PBEsol calculations in VASP supply the elastic constant C12, transverse speed of sound, elastic constant C11 and lattice parameter a for the 7 crystals of the Cu3Au type of this table.

<table>
<tr><th>crystal</th><th>C12 (GPa)</th><th>transverse speed of sound (km/s)</th><th>C11 (GPa)</th><th>a (Å)</th></tr>
<tr><td>Mg3Hg</td><td>38.89</td><td>1.86</td><td>62.8</td><td>4.355</td></tr>
<tr><td>CaSn3</td><td>39.02</td><td>1.93</td><td>74.2</td><td>4.691</td></tr>
<tr><td>LuIn3</td><td>46.50</td><td>1.75</td><td>98.3</td><td>4.526</td></tr>
<tr><td>MgAu3</td><td>122.23</td><td>1.39</td><td>160.7</td><td>4.075</td></tr>
<tr><td>AuPd3</td><td>178.16</td><td>1.93</td><td>237.5</td><td>3.925</td></tr>
<tr><td>Ni3Sb</td><td>150.25</td><td>2.67</td><td>274.0</td><td>3.681</td></tr>
<tr><td>Ru3Sb</td><td>222.64</td><td>2.50</td><td>329.2</td><td>3.903</td></tr>
</table>

The elastic constant C12 and the elastic constant C11 mostly rise together across the table. Compared with Ni3Sb, AuPd3 has the higher elastic constant C12 (178.16 GPa against 150.25 GPa) and still the lower elastic constant C11 (237.5 GPa against 274.0 GPa).